We calculated minimum direct gap, surface energy and electron affinity for 17 films with (110) faces. The method was PBE. The program was ABINIT. The results are listed below.

| crystal | crystal structure | film | minimum direct gap (eV) | surface energy (J/m²) | electron affinity (eV) |
|---|---|---|---|---|---|
| CdO(110) | zinc blende | 10.9 Å | 0.48 | 0.68 | 5.2 |
| InN(110) | zinc blende | 8.9 Å | 0.48 | 1.27 | 4.8 |
| TiSnS4(110) | Imma | 7.6 Å | 0.60 | 0.25 | 5.6 |
| Ba2Te3(110) | I4_1md | 9.4 Å | 0.99 | 0.30 | 3.4 |
| SnS(110) | Pnma | 3.8 Å | 1.14 | 0.20 | 4.2 |
| BP(110) | zinc blende | 8.0 Å | 1.16 | 1.97 | 5.1 |
| InP(110) | zinc blende | 8.4 Å | 1.22 | 0.57 | 4.0 |
| AlP(110) | zinc blende | 9.7 Å | 1.32 | 0.90 | 4.7 |
| GaP(110) | zinc blende | 9.7 Å | 1.71 | 0.75 | 4.3 |
| BaTe(110) | rock salt | 10.0 Å | 1.81 | 0.48 | 2.5 |
| SiSe2(110) | I-42d | 8.5 Å | 1.88 | 0.45 | 4.3 |
| CsRbPtCl6(110) | F-43m | 11.0 Å | 1.89 | 0.09 | 4.9 |
| BaSrO2(110) | P4/mmm | 10.9 Å | 1.93 | 0.32 | 1.1 |
| AlAs(110) | zinc blende | 4.1 Å | 2.12 | 0.57 | 3.7 |
| AlN(110) | zinc blende | 7.8 Å | 2.66 | 2.26 | 3.2 |
| LiPN2(110) | I-42d | 9.7 Å | 3.10 | 1.84 | 3.2 |
| KI(110) | CsCl type | 6.1 Å | 3.12 | 0.11 | 2.0 |

The electron affinity ranges from 1.1 eV for BaSrO2(110) to 5.6 eV for TiSnS4(110). Where the electron affinity is larger, the minimum direct gap is usually smaller. Compare CsRbPtCl6(110) with Ba2Te3(110). The electron affinity of CsRbPtCl6(110), 4.9 eV, is larger than the 3.4 eV of Ba2Te3(110). The minimum direct gap of CsRbPtCl6(110), 1.89 eV, is larger than the 0.99 eV of Ba2Te3(110). This goes against the tendency.